## Crystals of space group P3m1: maximum atomic spin moments

The table lists the maximum atomic spin moments of 16 crystals of space group P3m1, calculated with r2SCAN in the unnamed plane-wave code. All structures were relaxed with PBE before these calculations. The column of mean atomic mass follows from composition alone.

```
crystal	max. spin moment of an atom (μB)	mean atomic mass (u)
GaCuO2	0.185	41
FeCuTeO	3.328	66
LaErO3	2.929	71
Zr2NbMo3N6	0.593	54
CdCo3O4	2.463	44
TiPd6Si3Ge3	0.868	76
TiWCN	0.532	64
Co2Au4Pd3Sb3	2.268	133
YZr2V	1.739	81
Al7Co4Ag3	1.624	53
MgZn4CuO6	0.623	37
FeCuSO	3.515	42
FeCo6Ni5	2.890	59
TiMoN2	0.416	43
FeCuSeO	3.448	54
MnCo6Ni5	3.345	59
```

In these data, the mean atomic mass gives no clear indication of the maximum atomic spin moment. In the series FeCuSO 3.515 μB, FeCuSeO 3.448 μB, FeCuTeO 3.328 μB, one element is replaced by the next one down its group, and the maximum atomic spin moment falls at each step.